Point defects in crystals that contain oxygen: change in volume per atom and gap between filled and empty levels

What follows is a table of 13 point defects in crystals that contain oxygen. The change in volume per atom and gap between filled and empty levels in it were calculated at the r2SCAN+D3(BJ) level with the unnamed code.

| crystal | crystal structure | defect | change in volume (%) | gap between filled and empty levels (eV) |
|---|---|---|---|---|
| Ta2O5 | Pmmn | 25% Sn | 2.054 | 0.000 |
| YGaO3 | P6_3cm | Ge-doped, cell of 30 atoms | 0.922 | 0.000 |
| HgO | Pnma | Br-doped, cell of 32 atoms | 7.155 | 0.000 |
| Ca2SiO4 | I4/mmm | Ga-doped, cell of 35 atoms | 3.046 | 0.000 |
| LiTaO3 | R3c | 12.5% Te | 0.484 | 0.000 |
| MgSnO2 | Cm | F-doped, cell of 32 atoms | 1.821 | 0.368 |
| Bi2S2O | P4/nmm | 5% P | 0.301 | 0.375 |
| GeO2 | P3_121 | Bi-doped, cell of 27 atoms | 5.158 | 0.531 |
| HfSiO4 | I4_1/amd | Rh-doped, cell of 48 atoms | -0.235 | 0.623 |
| LuVO4 | I4_1/a | 12.5% Se | 14.858 | 1.418 |
| SiO2 | C2/c | H-doped, cell of 36 atoms | 1.250 | 2.232 |
| ZnAl2O4 | spinel | 25% Se | 3.940 | 2.256 |
| RbCOF3 | P2_1/c | Cs-doped, cell of 48 atoms | 2.224 | 7.198 |

In this table I can't see any clear relation between gap between filled and empty levels and change in volume per atom.